Calculated longitudinal speed of sound, Grüneisen parameter, linear thermal expansion coefficient at 300 K and Debye temperature for 12 crystals that contain titanium are tabulated here. Method: r2SCAN, program: VASP.

\begin{tabular}{lrrrrr}
\hline
crystal & structure & longitudinal speed of sound (km/s) & Grüneisen parameter at 300 K & linear thermal expansion at 300 K (×10⁻⁶/K) & elastic Debye temperature (K) \\
\hline
TiS2 & Fd-3m & 5.61 & 1.39 & 16 & 401.77 \\
TiGa3N4 & Pm-3m & 7.62 & 2.27 & 11 & 656.13 \\
TiGaN2 & P4/mmm & 8.32 & 2.12 & 10 & 740.46 \\
TiAl & P4/mmm & 7.64 & 1.34 & 9 & 588.91 \\
Sc7Ti & P-6m2 & 5.64 & 0.82 & 8 & 357.71 \\
TiSi & Cmcm & 8.15 & 1.50 & 8 & 641.58 \\
ScTi & Pmma & 5.78 & 0.88 & 7 & 374.03 \\
TiAl3N4 & Pm-3m & 11.28 & 1.80 & 7 & 1113.99 \\
TiN & P6\_3/mmc & 9.08 & 1.28 & 5 & 713.76 \\
TiSi3O8 & Pmmm & 11.14 & 1.31 & 5 & 1060.08 \\
TiSi3O8 & Cmmm & 11.22 & 1.25 & 4 & 1071.44 \\
TiN & zinc blende & 8.88 & 0.91 & 4 & 673.34 \\
\hline
\end{tabular}

As a rule, though not without exceptions, a crystal with a higher longitudinal speed of sound also has a higher Debye temperature. Not every pair follows this. For TiAl the longitudinal speed of sound is 7.64 km/s, for TiGa3N4 it is 7.62 km/s, yet the Debye temperature of TiAl, at 588.91 K, is lower than the 656.13 K of TiGa3N4. Of the entries, 3 contain silicon. Their Debye temperature averages 924.37 K, that of the others 624.46 K.